**Band gaps of crystals of space group Pnnm**

Below are 12 crystals of space group Pnnm. Their band gaps were calculated using HSE06 as implemented in VASP. All structures were relaxed with PBEsol before these calculations. The mean atomic mass column is derived from the formula and is not a result of the runs.

| crystal | band gap (eV) | mean atomic mass (u) |
|---|---|---|
| CoS2 | 0.0 | 41 |
| MgCl2 | 6.4 | 32 |
| LiCuS2 | 0.9 | 34 |
| SrCl2 | 6.8 | 53 |
| OsSe2 | 1.0 | 116 |
| CaBr2 | 6.0 | 67 |
| CaCl2 | 7.1 | 37 |
| RuP2 | 1.2 | 54 |
| OsP2 | 1.5 | 84 |
| PtO2 | 2.1 | 76 |
| OsAs2 | 1.3 | 113 |
| CdCl2 | 4.2 | 61 |

We see no obvious link between mean atomic mass and band gap in this set. The band gap along MgCl2 6.4 eV, CaCl2 7.1 eV, SrCl2 6.8 eV, in which only one element changes down its group, follows no single direction. Averaged over the 4 crystals that contain chlorine, the band gap is 6.1 eV. For the others it is 1.8 eV.